For 9 point defects in crystals that contain tellurium, distance to the site's neighbours and change in volume per atom were calculated with GPAW 26.7.0 at the PBE level, and the results are collected below.

| crystal | crystal structure | defect | mean distance to neighbours (Å) | change in volume (%) |
|---|---|---|---|---|
| Zn5Te3Se2 | R3m | In-doped, cell of 30 atoms | 2.867 | 2.8 |
| Cd4Te3Se | P-43m | 8.33% Bi | 2.867 | 0.4 |
| HgCdTe2 | P3m1 | 11.1% Al | 2.689 | -0.2 |
| Zn2Cd2TeS3 | P3m1 | 12.5% In | 2.633 | 2.7 |
| Bi2TeO2 | I4/mmm | 25% P | 2.603 | 10.4 |
| Hg5Te3Se2 | Imm2 | 20% Al | 2.596 | -1.1 |
| FeTe2 | Pnnm | Sb-doped, cell of 24 atoms | 2.583 | -0.3 |
| Zn4Te2SeS | Amm2 | 12.5% Cu | 2.494 | -1.7 |
| ZnTe | zinc blende | 12.5% As | 2.447 | -3.2 |

In general, the distance to the site's neighbours is larger where the change in volume per atom is larger, with some exceptions. For Bi2TeO2 with 25% P and Cd4Te3Se with 8.33% Bi, things go the other way: Bi2TeO2 with 25% P leads in change in volume per atom with 10.4 % against 0.4 %, but its distance to the site's neighbours is smaller, at 2.603 Å compared with 2.867 Å. Taking the 3 crystals that contain cadmium separately, their mean distance to the site's neighbours is 2.730 Å, and that of the others 2.598 Å.